Shear modulus, maximum zone-centre phonon frequency without LO shift and Debye temperature for a set of crystals of four elements

Below, 14 crystals of four elements are compared by their shear modulus, maximum zone-centre phonon frequency without LO shift and Debye temperature. Every entry is a calculated result, obtained with PET-OMAD-S in UPET 0.3.1.

```
crystal      structure  shear modulus (GPa)  max. phonon at Γ, no LO shift (cm⁻¹)  elastic Debye temperature (K)
ScAl2GaN4         R-3m               161.75                                 748.8                         889.26
NaLiSiH6         F-43m                23.23                                1864.7                         672.28
Ti3VCN            Imm2               101.90                                 720.4                         647.56
AlB3As2P2          R3m                79.10                                 743.7                         610.91
Ta2NbW2C5         C2/m               132.50                                 690.5                         470.29
Hf5NbAl2C4        P3m1               108.32                                 622.4                         436.96
GaB2SbN2            Cm                38.56                                1178.5                         394.18
Al2GaSb2N         Imm2                36.27                                 707.2                         323.89
Ga3In4As2P5        R3m                33.60                                 351.0                         303.76
Mg2Zn3TeS4         R3m                21.12                                 383.9                         282.50
HfGeSnC           P3m1                41.43                                 655.4                         278.74
LiAlPI             R3m                 8.60                                 540.0                         187.69
NaTlSb2Te4        C2/m                17.08                                 152.8                         170.73
SnPb3Te3Se      P4/mmm                20.05                                 115.9                         167.24
```

The maximum zone-centre phonon frequency without LO shift ranges from 115.9 cm⁻¹ for SnPb3Te3Se to 1864.7 cm⁻¹ for NaLiSiH6. In general, the Debye temperature rises with the maximum zone-centre phonon frequency without LO shift, though not in every case. The tendency does not hold for GaB2SbN2 and Ti3VCN. Of the two, GaB2SbN2 has the higher maximum zone-centre phonon frequency without LO shift, at 1178.5 cm⁻¹ compared with 720.4 cm⁻¹. Its Debye temperature, however, is lower: 394.18 K compared with 647.56 K. Al2GaSb2N and Hf5NbAl2C4 likewise do not follow the tendency. With 707.2 cm⁻¹, Al2GaSb2N has a higher maximum zone-centre phonon frequency without LO shift than Hf5NbAl2C4, which reaches 622.4 cm⁻¹. The Debye temperature of Al2GaSb2N is nonetheless lower, at 323.89 K against 436.96 K.